# Calculated formation energy, volume per atom and density for crystals that contain indium

We calculated formation energy, volume per atom and density for 12 crystals that contain indium. The method was PBE and the program was Quantum ESPRESSO 7.5. The results are collected in the table below. Unlike the other columns, the mean atomic mass was not computed. It is simply read off from the formula.

```
crystal              mean atomic mass (u)  formation energy (eV/atom)  volume per atom (Å³)  density (g/cm³)
GaInSb2 (F-43m)                    107.02                     −0.1197                  33.3            5.334
GaIn2SbAs2 (I-4m2)                  95.16                     −0.1856                  29.7            5.315
Al2In2Sb2AsP (Pmm2)                 79.13                     −0.2122                  28.8            4.567
GaInAs2 (P3m1)                      83.60                     −0.2546                  26.7            5.206
GaIn3Se6 (R3)                       88.80                     −0.4410                  25.5            5.772
InAu2Sb (P-6m2)                    157.63                     −0.1553                  23.6           11.068
Al2Ga3InP6 (Cm)                     46.98                     −0.4498                  21.7            3.595
InBAsP (P3m1)                       57.88                      0.1200                  18.6            5.173
InBP2 (P-4m2)                       46.89                      0.0601                  18.1            4.301
Li3Mg2In2Ni (P-4m2)                 44.72                     −0.2377                  17.3            4.287
Y2GaInN4 (I-4m2)                    52.30                     −0.7142                  13.3            6.508
In2B2PN3 (Cm)                       40.53                      0.0763                  12.5            5.402
```

Compare the columns for volume per atom and mean atomic mass. Where the volume per atom is larger, the mean atomic mass is mostly higher too. Not every pair fits. Compare Al2In2Sb2AsP (volume per atom 28.8 Å³, mean atomic mass 79.13 u) with InAu2Sb (volume per atom 23.6 Å³, mean atomic mass 157.63 u). The volume per atom is larger for Al2In2Sb2AsP, and yet the mean atomic mass is lower. Another exception is InBP2 compared with Y2GaInN4. InBP2 has the larger volume per atom, 18.1 Å³ against 13.3 Å³. Yet its mean atomic mass is lower, 46.89 u compared with 52.30 u. Averaged over the 4 crystals that contain antimony, the volume per atom is 28.9 Å³. Averaged over all other crystals, it is 19.2 Å³. The largest volume per atom in this set belongs to GaInSb2, and the smallest volume per atom belongs to In2B2PN3. Their values are 33.3 Å³ and 12.5 Å³.

The volumes here come from PBE. Such volumes are usually a little too large, so the densities are a little too low.